For 10 crystals that contain copper I calculated the volume per atom and Fermi velocity with PBE, using GPAW 26.7.0, and collected the results below. The mean atomic mass is simply taken from each formula and isn't part of the calculated results.

```
crystal     structure  volume per atom (Å³)  mean atomic mass (u)  mean Fermi velocity (×10⁵ m/s)
CuO         rock salt                   9.6                  39.8                            4.49
AlNiCu           P3m1                  12.6                  49.7                            4.82
InCoCu2        P4/mmm                  13.7                  75.2                            3.37
CuF       zinc blende                  14.6                  41.3                            1.12
Cu3Sn           Fm-3m                  14.7                  77.3                           12.11
Ti2AlCu          Pmmm                  15.3                  46.6                            3.00
CuAu2           P-3m1                  16.4                 152.5                           11.31
CuAgPtSn        F-43m                  16.8                 121.3                            9.44
Cu2Te           F-43m                  18.6                  84.9                            4.69
In3Cu          P4/mmm                  22.4                 102.0                           10.01
```

Fermi velocity and mean atomic mass tend to move together here. The crystals with a higher Fermi velocity mostly show a higher mean atomic mass. Cu3Sn and CuAgPtSn go against this. Cu3Sn has the higher Fermi velocity of the two (12.11 ×10⁵ m/s against 9.44 ×10⁵ m/s), yet its mean atomic mass is lower: 77.3 u against 121.3 u. Cu3Sn has the highest Fermi velocity in the table at 12.11 ×10⁵ m/s, and CuF the lowest at 1.12 ×10⁵ m/s. Measured volumes are usually a little smaller than those from PBE, so measured densities tend to be a bit higher.